## Crystals that contain arsenic: calculated maximum zone-centre phonon frequency without LO shift and mean nearest-neighbour distance

Listed below are the maximum zone-centre phonon frequency without LO shift and mean nearest-neighbour distance of 10 crystals that contain arsenic. All values were calculated at the PET-OMat-S level, with UPET 0.3.1 used throughout.

```
crystal     structure  max. phonon at Γ, no LO shift (cm⁻¹)  mean nearest-neighbour distance (Å)
Na5Cd2As3      I4/mmm                                204.15                                 2.96
Ni2AsP           Amm2                                337.95                                 2.34
ZnAlAsS           R3m                                393.98                                 2.38
LiNd2AgAs4      P-4m2                                343.91                                 2.81
Sc4InBAs6        P3m1                                533.64                                 2.54
ZnSiAsP            Cc                                460.95                                 2.33
TaNb5As6         Amm2                                267.63                                 2.64
CeIn2As2        P-3m1                                152.71                                 2.88
AlGa2As3           Cm                                359.47                                 2.49
In2BAs3          Imm2                                574.84                                 2.30
```

Where the maximum zone-centre phonon frequency without LO shift is higher, the mean nearest-neighbour distance is mostly smaller. A departure from this tendency is seen for Sc4InBAs6 and Ni2AsP. Although the maximum zone-centre phonon frequency without LO shift of Sc4InBAs6 (533.64 cm⁻¹) is higher than that of Ni2AsP (337.95 cm⁻¹), its mean nearest-neighbour distance is larger, at 2.54 Å against 2.34 Å. The largest mean nearest-neighbour distance in the table is found for Na5Cd2As3 (2.96 Å), and the smallest for In2BAs3 (2.30 Å).